The 11 point defects in crystals that contain molybdenum in this table are compared by density of states near the Fermi level, defect formation energy and maximum shift of a host atom. The calculations used r2SCAN and were run in VASP.

| crystal | crystal structure | defect | DOS within 0.4 eV of the Fermi level (states/eV per atom) | defect formation energy (eV) | max. shift of a host atom (Å) |
|---|---|---|---|---|---|
| W7Mo | P-4m2 | Mo vacancy, cell of 31 atoms | 0.478 | 3.849 | 0.097 |
| NbWMoSi6 | Fmm2 | O interstitial, cell of 28 atoms | 0.228 | 0.982 | 0.385 |
| ReMoTe2S2 | Imm2 | Mo vacancy, cell of 23 atoms | 0.401 | 2.858 | 0.270 |
| CoMo15 | Pm-3m | Mo vacancy (site 2 of 4), cell of 31 atoms | 0.739 | 3.188 | 0.026 |
| TiMoN2 | Pmm2 | Mo-on-Ti antisite, cell of 32 atoms | 0.177 | 2.567 | 0.019 |
| WMo3N4 | P-3m1 | W vacancy, cell of 31 atoms | 0.368 | -0.901 | 0.109 |
| BaMoO3 | cubic perovskite | Mo vacancy, cell of 34 atoms | 0.351 | 1.041 | 0.215 |
| TaW2MoSi8 | P2/m | B interstitial, cell of 25 atoms | 0.160 | 1.470 | 0.261 |
| WMo2C3 | P-6m2 | H interstitial, cell of 25 atoms | 0.152 | 0.563 | 0.046 |
| TaWMoN3 | R3 | Mo-on-Ta antisite, cell of 24 atoms | 0.478 | 1.774 | 0.046 |
| WMoSi2Ge2 | P4mm | Ge-on-Si antisite (next to 5 Ge, 4 Mo and 1 W), cell of 24 atoms | 0.150 | 0.539 | 0.024 |

No crystal in the table exceeds the defect formation energy of the Mo vacancy in W7Mo, which is 3.849 eV, and none falls below that of the W vacancy in WMo3N4, which is -0.901 eV. In most of the table, where the density of states near the Fermi level is higher, the defect formation energy is higher as well. The W vacancy in WMo3N4 and the B interstitial in TaW2MoSi8 run against this tendency. Although the density of states near the Fermi level of the W vacancy in WMo3N4 is higher, 0.368 states/eV per atom as against 0.160 states/eV per atom, its defect formation energy (-0.901 eV) is lower than that of the B interstitial in TaW2MoSi8 (1.470 eV). Of the crystals in the table, 7 contain tungsten. Their mean defect formation energy is 1.182 eV, against 2.413 eV for the remaining crystals.

Defect energies are for neutral defects, with atoms exchanged with the pure elements.